**Arsenic-doped crystals that contain sulfur and their change in volume per atom, substitution energy and distance to the site's neighbours**

In this section I turn to 20 arsenic-doped crystals that contain sulfur. Their change in volume per atom, substitution energy and distance to the site's neighbours, as listed below, come from calculations with PBE+D3(BJ) that I carried out in VASP 6.6.1.

| crystal | crystal structure | defect | change in volume (%) | substitution energy (eV) | mean distance to neighbours (Å) |
|---|---|---|---|---|---|
| TaW2MoS8 | P-6m2 | As-doped, cell of 36 atoms | 0.4 | 2.409 | 2.64 |
| WSnSeS3 | P3m1 | As-doped, −1% biaxial strain in the (0001) plane, cell of 24 atoms | -1.8 | 1.332 | 2.58 |
| In4TeSeS2 | P3m1 | As-doped, cell of 32 atoms | -1.9 | 0.958 | 2.64 |
| Mo2TeSe2S | P3m1 | As-doped, cell of 36 atoms | -1.1 | 0.337 | 2.58 |
| HfTiSe3S | P3m1 | As-doped, cell of 24 atoms | -0.9 | 1.600 | 2.55 |
| TiMoSeS3 | P3m1 | As-doped, cell of 24 atoms | 0.0 | 2.192 | 2.60 |
| Sb4Se3S3 | Pmc2_1 | As-doped, cell of 40 atoms | -0.6 | 1.477 | 2.93 |
| ZrTiS4 | P-3m1 | As-doped, cell of 24 atoms | -1.4 | 2.471 | 2.70 |
| MoS2 | P6_3/mmc | As-doped, +1.5% biaxial strain in the (0001) plane, cell of 24 atoms | -1.3 | 1.876 | 2.53 |
| MoSeS | Cm | As-doped, cell of 24 atoms | -0.5 | 1.808 | 2.52 |
| HfReSe2S2 | P-6m2 | As-doped, cell of 24 atoms | 0.2 | 0.399 | 2.61 |
| BiSb3Te5S | R3m | As-doped, cell of 40 atoms | -1.5 | 0.666 | 2.78 |
| WMoTe2S2 | P3m1 | As-doped, cell of 36 atoms | -1.4 | 0.223 | 2.57 |
| PtSn2S6 | P-3m1 | As-doped, cell of 36 atoms | -0.7 | 0.859 | 2.48 |
| SbSBr | Pnma | As-doped, cell of 24 atoms | 0.6 | 1.849 | 2.73 |
| Hf3SeS5 | P3m1 | As-doped, cell of 36 atoms | -0.1 | 2.699 | 2.65 |
| Ga3InSe3S | P3m1 | As-doped, cell of 32 atoms | -1.3 | 1.395 | 2.42 |
| NbMo3Se4S4 | P3m1 | As-doped, cell of 36 atoms | -0.5 | 1.501 | 2.55 |
| Pt2TeS3 | P3m1 | As-doped, cell of 24 atoms | 0.6 | 0.290 | 2.54 |
| Ga2SeS | P6_3mc | As-doped, −1.5% biaxial strain in the (0001) plane, cell of 32 atoms | -1.6 | 1.987 | 2.39 |

Of the crystals in the table, As-doped Hf3SeS5 has the highest substitution energy, 2.699 eV, and As-doped WMoTe2S2 the lowest, 0.223 eV. I can see no clear relation between change in volume per atom and substitution energy in this table. Among the crystals that contain tellurium, of which there are 5, the substitution energy averages 0.495 eV, while among the rest it averages 1.724 eV. The defect energies here assume that any atom added or removed is exchanged with its pure element. The defects themselves are neutral.